## Calculated degree of spin polarisation near the Fermi level and Fermi velocity of crystals of three elements

In this section we turn to 8 crystals of three elements, whose degree of spin polarisation near the Fermi level and Fermi velocity were calculated with LDA using ABINIT and are set out in the table below. It should be said that the structures were not relaxed in these calculations but had been relaxed beforehand with PBEsol. The mean atomic mass in the table is not a result of the calculations but follows directly from the chemical formula.

```
crystal	structure	degree of spin polarisation (%)	mean atomic mass (u)	mean Fermi velocity (×10⁵ m/s)
Co2NiIr	P4/mmm	5.2	92	2.812
Al2CoAg	P4/mmm	5.7	55	4.923
NiMoSi	half-Heusler	8.3	61	1.956
FeCoPt	Imm2	50.7	103	2.625
Co2NiSi	Heusler	55.4	51	1.687
CoNiSi	half-Heusler	55.6	49	2.134
CoNiCu2	Pmmm	65.8	61	2.371
Mn2CoSb	F-43m	95.0	73	1.331
```

The Fermi velocity and the degree of spin polarisation near the Fermi level tend to run in opposite directions: where the Fermi velocity is higher, the degree of spin polarisation near the Fermi level is mostly lower. Compare CoNiCu2 and NiMoSi. Although the Fermi velocity of CoNiCu2 is higher (2.371 ×10⁵ m/s against 1.956 ×10⁵ m/s), its degree of spin polarisation near the Fermi level (65.8 %) is higher than the 8.3 % of NiMoSi. The highest degree of spin polarisation near the Fermi level in the table belongs to Mn2CoSb and the lowest to Co2NiIr, the two values being 95.0 % and 5.2 %.